Calculated defect formation energy, outward shift of the neighbours and maximum shift of a host atom for phosphorus vacancies

PET-OMat-S calculations in UPET gave the defect formation energy, outward shift of the neighbours and maximum shift of a host atom listed here for 9 phosphorus vacancies.

```
crystal     crystal structure                                               defect  defect formation energy (eV)  mean outward shift of neighbours (Å)  max. shift of a host atom (Å)
Ga3AsP2                 I-4m2                          P vacancy, cell of 29 atoms                          3.17                                 -0.14                          0.265
Al6Sb3AsP2               Pmm2            P vacancy (site 2 of 2), cell of 47 atoms                          3.78                                 -0.12                          0.232
WP2                      C2/m            P vacancy (6-fold site), cell of 35 atoms                          1.37                                 -0.01                          0.114
AlP               zinc blende                          P vacancy, cell of 31 atoms                          3.86                                 -0.09                          0.093
AlGa3P4                  Amm2  P vacancy (next to 1 Al and 3 Ga), cell of 31 atoms                          3.27                                 -0.13                          0.210
TaWMoP3                  Amm2  P vacancy (next to 2 Mo and 4 Ta), cell of 29 atoms                          3.51                                  0.00                          0.073
FePTe3                      –                   P vacancy, sheet, cell of 29 atoms                         -0.34                                 -1.04                          1.044
B2PN                      R3m                          P vacancy, cell of 27 atoms                          2.07                                 -0.16                          0.406
AlIn2P3                 P-3m1           P vacancy (next to 6 In), cell of 23 atoms                          0.02                                  0.10                          0.099
```

On the whole, the maximum shift of a host atom is smaller where the outward shift of the neighbours is larger. Not all crystals follow this. The P vacancy in Al6Sb3AsP2 has a larger outward shift of the neighbours than the P vacancy in AlGa3P4 (-0.12 Å against -0.13 Å) but a larger maximum shift of a host atom (0.232 Å against 0.210 Å).

All defects are neutral. Their energies refer to atoms exchanged with the pure elements.